# Maximum zone-centre phonon frequency without LO shift, mean nearest-neighbour distance and shear modulus for crystals of space group Pm

The table below lists the maximum zone-centre phonon frequency without LO shift, mean nearest-neighbour distance and shear modulus of 9 crystals of space group Pm, calculated with PET-OMat-S+D3(BJ) in UPET 0.3.1. The mean atomic mass is not a result of the calculations but follows directly from the formula.

```
crystal      max. phonon at Γ, no LO shift (cm⁻¹)  mean nearest-neighbour distance (Å)  mean atomic mass (u)  shear modulus (GPa)
YAlGa2N4                                   717.03                                 1.95                 38.92                63.44
ScAlGa2N4                                  696.94                                 1.93                 33.43                80.05
Al4SbAsP2                                  422.85                                 2.41                 45.82                35.54
Ga4SbAsP2                                  348.61                                 2.41                 67.19                38.51
ZrSnSe2S2                                  313.45                                 2.60                 72.00                19.41
WMoTe2Se2                                  312.10                                 2.59                115.49                30.04
In4SbAsP2                                  296.64                                 2.60                 89.74                24.94
W4Te3Se5                                   289.23                                 2.58                126.08                32.51
InSb3Te4Se2                                173.68                                 2.92                114.84                17.89
```

Crystals with a higher shear modulus mostly have a smaller mean nearest-neighbour distance.